## Results for crystals of two elements, Fermi velocities

Below, the Fermi velocities of 7 crystals of two elements are shown. These values were obtained from vdW-DF2 calculations in SIESTA. The mean atomic mass is not a result of the calculations. It follows from the formula.

| crystal | structure | mean atomic mass (u) | mean Fermi velocity (×10⁵ m/s) |
|---|---|---|---|
| Li3Zn | Fm-3m | 22 | 7.49 |
| Li3Ag | Fm-3m | 32 | 7.58 |
| Li3Cd | Fm-3m | 33 | 7.64 |
| Li3Au | Fm-3m | 54 | 7.27 |
| Zr2Cu | I4/mmm | 82 | 3.73 |
| TaCu | R-3m | 122 | 5.19 |
| NaHg2 | P6/mmm | 141 | 10.74 |

At the top of the range in Fermi velocity stands NaHg2, with 10.74 ×10⁵ m/s. At the bottom stands Zr2Cu, with 3.73 ×10⁵ m/s. Between Fermi velocity and mean atomic mass, no clear connection appears in this table.